The following table reports calculated formation energy, volume per atom and density for 8 crystals of space group P4/mmm, obtained with PET-MAD-S 1.6 in UPET 0.3.1. The mean atomic mass is included for reference and is fixed by the formula, independent of the calculations.

```
crystal       mean atomic mass (u)  formation energy (eV/atom)  volume per atom (Å³)  density (g/cm³)
NbIr                           143                      -0.582                 15.98            14.81
Al2Ir                           82                      -0.753                 16.78             8.12
Sc2InN3                         41                      -1.443                 11.75             5.81
TaVAl6                          49                      -0.351                 15.02             5.44
LiLa2MgAg4                      93                      -0.218                 23.49             6.54
HfNbC2                          74                      -0.914                 11.75            10.43
Sn2Pb2TeSe2S                   121                      -0.479                 29.31             6.86
BeHgS2                          68                      -0.074                 17.53             6.48
```

In general, the formation energy increases with the volume per atom, so that a larger volume per atom mostly goes along with a higher formation energy. This trend is not without exceptions. Al2Ir has a larger volume per atom than TaVAl6 (16.78 Å³ against 15.02 Å³), yet its formation energy is lower (-0.753 eV/atom against -0.351 eV/atom). Sn2Pb2TeSe2S and BeHgS2 provide another counterexample, since Sn2Pb2TeSe2S combines the larger volume per atom of the two (29.31 Å³ vs. 17.53 Å³) with a formation energy that is lower than that of BeHgS2 (-0.479 eV/atom vs. -0.074 eV/atom).